Computed volume per atom, Debye temperature and Young's modulus for a set of crystals of space group R-3m

The table holds volume per atom, Debye temperature and Young's modulus for 15 crystals of space group R-3m. The values come from MACE-MPA-0+D3(BJ) calculations run in MACE. Unlike the other columns, the mean atomic mass needs no calculation beyond the formula.

```
crystal     volume per atom (Å³)  mean atomic mass (u)  elastic Debye temperature (K)  Young's modulus (GPa)
YSc2In2N5                   12.4                    48                         583.78                 267.37
RbKSn2O3                    23.1                    59                         239.75                  43.85
Sc3Zn2GaO8                  11.7                    33                         573.35                 188.80
Mg4Zn3O7                     9.6                    29                         658.94                 227.88
KSbS2                       25.8                    56                         273.11                  55.07
CaHgO2                      17.4                    68                         193.21                  40.30
YAl2CNO                     12.1                    31                         728.26                 266.74
Cu3AgO2                     13.9                    55                         129.26                  16.16
Zn3CdO4                     10.7                    47                         438.11                 161.84
ZrHf3O8                     10.9                    63                         502.73                 282.39
Al2AsCNO                    11.4                    28                         605.14                 183.00
SrCaO2                      15.4                    40                         528.69                 168.15
AlGaAu2O4                   11.7                    69                         368.91                 164.50
KYS2                        25.2                    48                         347.16                  74.26
Y3Sc4N7                     12.6                    39                         764.91                 358.58
```

Of all entries, Y3Sc4N7 has the highest Young's modulus, at 358.58 GPa, and Cu3AgO2 the lowest, at 16.16 GPa. On the whole, sorting by Debye temperature also sorts by Young's modulus, with some departures. Al2AsCNO goes against this: its Debye temperature is higher than that of ZrHf3O8 (605.14 K against 502.73 K), yet its Young's modulus is lower (183.00 GPa against 282.39 GPa). For the 4 crystals that contain nitrogen, the mean Young's modulus is 268.92 GPa, against 129.38 GPa for the others.